## Density, effective electron mass and minimum direct gap for a set of crystals of space group R3m

In this table, 15 crystals of space group R3m appear with their density, effective electron mass and minimum direct gap. None of the numbers were measured. All were calculated with LDA in VASP.

\begin{tabular}{lrrr}
\hline
crystal & density (g/cm³) & electron mass (mₑ) & minimum direct gap (eV) \\
\hline
Al3In2As5 & 4.66 & 0.054 & 0.571 \\
Al3Ga2As5 & 4.42 & 0.074 & 1.082 \\
SnC & 6.86 & 0.098 & 0.955 \\
Ga4TeSe2S & 5.19 & 0.114 & 0.559 \\
Zn5Te4S & 5.69 & 0.116 & 0.455 \\
Zn5Se2S3 & 4.86 & 0.138 & 1.453 \\
GaInCdO4 & 6.89 & 0.164 & 0.748 \\
MgZn4SeS4 & 4.12 & 0.166 & 1.633 \\
MgZn3CdS5 & 4.03 & 0.172 & 1.631 \\
MgZn4CdS6 & 4.08 & 0.174 & 1.612 \\
GaInGeO4 & 6.03 & 0.263 & 1.674 \\
Si9Ge & 2.70 & 0.265 & 1.366 \\
Al4AsP3 & 2.76 & 0.315 & 2.115 \\
Sc2AlGa2N5 & 5.60 & 0.349 & 1.267 \\
Pb3AsPO8 & 8.16 & 0.581 & 3.188 \\
\hline
\end{tabular}

- At the top end of the density range stands Pb3AsPO8 with 8.16 g/cm³. The bottom end is Si9Ge with 2.70 g/cm³.
- As far as this table goes, density does not follow minimum direct gap in any clear way.
- Of the entries, 3 contain oxygen. Their mean density is 7.03 g/cm³, while the remaining crystals average 4.58 g/cm³.